Table of degree of spin polarisation near the Fermi level and net spin moment per atom for crystals of space group Imm2

The table lists the degree of spin polarisation near the Fermi level and net spin moment per atom of 6 crystals of space group Imm2, calculated with LDA in FLEUR MaX-R8.1. Structural relaxation was done separately, with PBE, before these calculations.

| crystal | degree of spin polarisation (%) | net moment per atom (μB) |
|---|---|---|
| CeZnCu | 44.5 | 0.2 |
| YZrFe2Co2 | 27.9 | 0.7 |
| YHfFe2Co2 | 27.8 | 0.7 |
| MnCrSe2 | 7.7 | 1.9 |
| GdZnCu | 6.1 | 2.4 |
| MnCrTe2 | 3.8 | 1.9 |

In this set, MnCrTe2 has the lowest degree of spin polarisation near the Fermi level, 3.8 %, and CeZnCu the highest, 44.5 %. Crystals with a larger net spin moment per atom mostly have a lower degree of spin polarisation near the Fermi level. The tendency fails for GdZnCu and MnCrTe2. Although GdZnCu has the larger net spin moment per atom, 2.4 μB against 1.9 μB, its degree of spin polarisation near the Fermi level of 6.1 % is higher than the 3.8 % of MnCrTe2.